The table below gives the maximum atomic spin moments of 11 crystals that contain manganese, calculated with WC in SIESTA. Keep in mind that the structures were not relaxed with the same method: the relaxation was done with PBE. The mean atomic mass follows from the formula of each crystal and was not calculated.

| crystal | structure | mean atomic mass (u) | max. spin moment of an atom (μB) |
|---|---|---|---|
| Mn2GaAg4Si | R-3m | 79.90 | 4.0 |
| LaMnO3 | R-3c | 48.37 | 3.6 |
| MnNi6Pt | P4/mmm | 75.27 | 3.4 |
| MnFe3Ni4 | I4/mmm | 57.16 | 3.1 |
| VMnO4 | Pmn2_1 | 28.31 | 2.8 |
| Mn2AlInCo4 | R-3m | 60.93 | 2.8 |
| MnCoP | Pnma | 48.28 | 2.7 |
| Mn2FeCo9 | P4/mmm | 58.01 | 2.6 |
| MnFe3 | Cmmm | 55.62 | 2.3 |
| MnFe3 | P2/m | 55.62 | 2.3 |
| MnRu3 | Pmmm | 89.54 | 2.1 |

- The largest maximum atomic spin moment in the table belongs to Mn2GaAg4Si, at 4.0 μB, and the smallest to MnRu3, at 2.1 μB.
- The mean atomic mass and the maximum atomic spin moment of these crystals do not follow each other in any clear way.
- A similar mean atomic mass does not mean a similar maximum atomic spin moment. For LaMnO3 the values are 48.37 u and 3.6 μB, for MnCoP they are 48.28 u and 2.7 μB.